Calculated ionisation energy, electron affinity and minimum direct gap of films with (11-20) faces

Below are calculated values for 11 films with (11-20) faces. The table gives the ionisation energy, electron affinity and minimum direct gap, computed with TPSS in VASP 6.6.1. These calculations start from structures relaxed with a different method, r2SCAN.

| crystal | crystal structure | film | ionisation energy (eV) | electron affinity (eV) | minimum direct gap (eV) |
|---|---|---|---|---|---|
| AlBN2(11-20) | P3m1 | 8.6 Å | 5.1 | 2.182 | 2.925 |
| Zn3SeS2(11-20) | P3m1 | 7.7 Å | 6.0 | 3.460 | 2.490 |
| LaSeF(11-20) | P6_3/mmc | 8.4 Å | 5.0 | 2.832 | 2.155 |
| Cd2TeSe(11-20) | P3m1 | 6.7 Å | 5.6 | 3.747 | 1.881 |
| Al4GaSb5(11-20) | R3m | 8.7 Å | 4.8 | 4.045 | 1.212 |
| SnPbTeSe(11-20) | R3m | 8.8 Å | 4.5 | 3.575 | 1.079 |
| K2PtC2(11-20) | P-3m1 | 5.1 Å | 1.1 | 0.579 | 1.051 |
| Cs2O(11-20) | R-3m | 10.3 Å | 2.1 | 1.115 | 1.036 |
| GeSn2Te2Se(11-20) | P3m1 | 8.5 Å | 4.8 | 3.921 | 0.970 |
| TiSi3C4(11-20) | P3m1 | 7.8 Å | 4.6 | 3.760 | 0.837 |
| NaSnP(11-20) | P6_3mc | 9.8 Å | 3.7 | 3.472 | 0.355 |

The largest minimum direct gap belongs to AlBN2(11-20), at 2.925 eV. The smallest belongs to NaSnP(11-20), at 0.355 eV. The minimum direct gap and the ionisation energy tend to rise together. A larger minimum direct gap usually comes with a higher ionisation energy. K2PtC2(11-20) and TiSi3C4(11-20) go against this. K2PtC2(11-20) has a larger minimum direct gap (1.051 eV against 0.837 eV), yet its ionisation energy is lower (1.1 eV against 4.6 eV).